Results for crystals that contain phosphorus, volume per atom and Young's modulus

Calculated volume per atom and Young's modulus are given for 10 crystals that contain phosphorus. The calculations were done with PET-OMat-S in UPET.

| crystal | structure | volume per atom (Å³) | Young's modulus (GPa) |
|---|---|---|---|
| HfNi4AsP | Cmmm | 12.7 | 187 |
| Nb2BP | P6_3/mmc | 14.3 | 334 |
| Ta2Nb2SbAs4P3 | Cm | 18.2 | 189 |
| GaP | zinc blende | 20.9 | 123 |
| LiLaPbP2 | Pmmm | 22.2 | 49 |
| Al2InAs2P | I-4m2 | 24.4 | 89 |
| AlIn2P3 | P3m1 | 24.5 | 90 |
| Ga4In4SbAs5P2 | Fmm2 | 26.6 | 76 |
| Sr2PCl | R-3m | 30.6 | 44 |
| Rb6AsP | P-6m2 | 43.7 | 11 |

The Young's modulus ranges from 11 GPa for Rb6AsP to 334 GPa for Nb2BP. A tendency is seen between Young's modulus and volume per atom. Where the Young's modulus is higher, the volume per atom is mostly smaller. AlIn2P3 is an exception. Its Young's modulus is higher than that of LiLaPbP2 (90 GPa against 49 GPa). Yet its volume per atom, 24.5 Å³, is larger than that of LiLaPbP2, 22.2 Å³.